The electron affinity, ionisation energy and band gap of 9 films that contain strontium were calculated with r2SCAN, using VASP 6.6.1, and are given in the table. The input structures are PBEsol relaxed structures.

```
crystal          crystal structure                     film  electron affinity (eV)  ionisation energy (eV)  band gap (eV)
Cs5Sr2Sb3(100)              I4/mmm                   11.7 Å                   1.613                     2.0           0.38
SrZn2Sb2(11-20)              P-3m1                    9.0 Å                   2.939                     3.9           0.97
SrCuSb(11-20)             P6_3/mmc                    6.7 Å                   3.339                     3.9           0.58
SrCd2Sb2(11-20)              P-3m1                    7.1 Å                   3.394                     4.1           0.71
SrS(001)                 rock salt                    9.0 Å                   1.776                     4.7           2.94
SrCa4S5(11-20)                R-3m                    4.0 Å                   1.711                     5.1           3.34
SrHfO3(100)                 I4/mcm                    5.7 Å                   1.309                     5.5           4.24
BaSrCl4(101)                P4/mmm                    8.2 Å                   1.456                     7.4           5.93
Sr3Cl2F4(111)                    –  10 Å, Cl at the surface                   3.034                     9.0           5.97
```

A higher ionisation energy generally goes with a larger band gap here, though not in every case. SrCd2Sb2(11-20) and SrZn2Sb2(11-20) go against this: SrCd2Sb2(11-20) has the higher ionisation energy (4.1 eV against 3.9 eV) but the smaller band gap (0.71 eV against 0.97 eV).

Band gap is largest for Sr3Cl2F4(111) (5.97 eV) and smallest for Cs5Sr2Sb3(100) (0.38 eV). The 4 crystals that contain antimony have a mean band gap of 0.66 eV, the rest 4.48 eV.